Listed below are 10 crystals of space group I4/mmm together with their formation energy and mean nearest-neighbour distance. These values were obtained from LDA calculations in Quantum ESPRESSO.

```
crystal       formation energy (eV/atom)  mean nearest-neighbour distance (Å)
La2Ti3Ag2O10                      -2.991                                1.977
Pb5Te2S3                          -0.465                                2.918
SnPb4Se5                          -0.510                                2.983
La2Hf3Ag2O10                      -3.095                                2.070
Pb3TeS2                           -0.474                                2.916
CaRh2Ge2                          -0.858                                2.559
ZrTa2C3                           -0.769                                2.211
YNi2P2                            -1.154                                2.366
Ti2Nb2CN3                         -1.581                                2.131
ZrHf4N5                           -2.190                                2.230
```

At -0.465 eV/atom, the formation energy of Pb5Te2S3 is the highest in this set. That of La2Hf3Ag2O10, at -3.095 eV/atom, is the lowest. The data indicate that formation energy and mean nearest-neighbour distance tend to increase together. A higher formation energy is mostly accompanied by a larger mean nearest-neighbour distance. The tendency is not followed by ZrTa2C3 and YNi2P2. Here ZrTa2C3 has the higher formation energy, -0.769 eV/atom compared with -1.154 eV/atom, while its mean nearest-neighbour distance of 2.211 Å is smaller than the value of 2.366 Å for YNi2P2. The 3 crystals that contain lead have a mean formation energy of -0.483 eV/atom, compared with -1.805 eV/atom for the remaining crystals.